**Table of mean nearest-neighbour distance and surface energy for films with (100) faces**

Below are mean nearest-neighbour distance and surface energy for 11 films with (100) faces. They come from calculations with PBE, carried out in Quantum ESPRESSO.

```
crystal,crystal structure,film,mean nearest-neighbour distance (Å),surface energy (J/m²)
InCu3O2(100),P2,9.1 Å,1.929,0.404
MgHg2(100),I4/mmm,7.8 Å,2.984,0.432
SnP(100),I4mm,7.7 Å,2.596,0.552
YNbO4(100),P2_1,5.2 Å,1.987,0.801
YSc2InN4(100),I-4m2,4.7 Å,2.184,0.847
Si5Ge3C2(100),I-4m2,5.4 Å,2.120,0.984
MgPbO2(100),P4/nmm,4.8 Å,2.052,1.042
LaAu2Si2(100),I4/mmm,6.6 Å,2.634,1.089
FeCoNi(100),I4mm,5.0 Å,2.386,2.361
Zr2Hf3N5(100),C2/m,4.7 Å,2.075,2.451
FeCoB2(100),Pmn2_1,7.5 Å,1.931,2.991
```

MgHg2(100) has the largest mean nearest-neighbour distance here, at 2.984 Å, and InCu3O2(100) the smallest, at 1.929 Å. There is no clear link between surface energy and mean nearest-neighbour distance in this set.